# Survey of maximum atomic spin moment, density of states near the Fermi level and degree of spin polarisation near the Fermi level across crystals of space group P-62m that contain germanium

Calculations with r2SCAN in VASP provided the maximum atomic spin moment, density of states near the Fermi level and degree of spin polarisation near the Fermi level of 6 crystals of space group P-62m that contain germanium, which are presented in the following table. Prior to these calculations, all structures were relaxed with PBEsol. The mean atomic mass requires no calculation of the kind reported here, since it is fixed by the chemical formula. It should be kept in mind that such calculations do not show whether every one of these crystals can be synthesised. Some are known only on paper.

| crystal | max. spin moment of an atom (μB) | DOS within 0.2 eV of the Fermi level (states/eV per atom) | degree of spin polarisation (%) | mean atomic mass (u) |
|---|---|---|---|---|
| Ti3Co3SiGe2 | 0.4 | 0.6 | 14 | 54.86 |
| Hf3Co3SiGe2 | 0.7 | 0.5 | 14 | 98.40 |
| Nb3Co3SiGe2 | 0.7 | 0.6 | 14 | 69.87 |
| FeRhGe | 3.0 | 0.6 | 67 | 77.13 |
| MnPdGe | 3.7 | 0.3 | 10 | 78.00 |
| MnRhGe | 3.9 | 0.3 | 39 | 76.83 |

For most pairs of crystals in the table, the one with the larger maximum atomic spin moment has the lower density of states near the Fermi level. An exception is FeRhGe. Its maximum atomic spin moment (3.0 μB) is larger than that of Hf3Co3SiGe2 (0.7 μB), yet its density of states near the Fermi level, 0.6 states/eV per atom, is higher than the 0.5 states/eV per atom of Hf3Co3SiGe2.